The table below lists the maximum gap near the Fermi level, maximum atomic spin moment and maximum shift of a host atom of 11 zirconium vacancies, which I calculated with PBE in the unnamed code.

```
crystal     crystal structure                                      defect  max. gap near the Fermi level (eV)  max. spin moment of an atom (μB)  max. shift of a host atom (Å)
Zr3Hf3N4O6                 Cm  Zr vacancy (site 3 of 3), cell of 31 atoms                               1.967                              0.94                          0.236
Zr2HfTiO8                  Pm  Zr vacancy (site 1 of 2), cell of 23 atoms                               2.157                              0.87                          0.386
ZrO2                   Pca2_1                Zr vacancy, cell of 23 atoms                               3.250                              0.76                          0.887
Ba3Zr2O7               I4/mmm                Zr vacancy, cell of 23 atoms                               2.721                              0.74                          0.293
Zr2N2O                 P2_1/m  Zr vacancy (4-fold site), cell of 39 atoms                               1.018                              0.56                          0.331
Li2ZrTeO6                  R3                Zr vacancy, cell of 39 atoms                               2.125                              0.53                          2.428
ZrTi3O8                    Cm                Zr vacancy, cell of 47 atoms                               2.079                              0.45                          1.275
ZrZnF6                  Fm-3m                Zr vacancy, cell of 31 atoms                               5.638                              0.40                          0.208
ZrHfSi2O8                 I-4                Zr vacancy, cell of 59 atoms                               3.688                              0.35                          0.320
Zr3Hf3N8                 Imm2  Zr vacancy (6-fold site), cell of 27 atoms                               0.830                              0.28                          0.219
Zr3N4                   Fd-3m  Zr vacancy (6-fold site), cell of 27 atoms                               0.713                              0.27                          0.239
```

Within this set, the maximum atomic spin moment and the maximum gap near the Fermi level vary without any evident connection. Of the crystals in the table, the Zr vacancy in ZrZnF6 has the largest maximum gap near the Fermi level (5.638 eV) and the Zr vacancy in Zr3N4 the smallest (0.713 eV).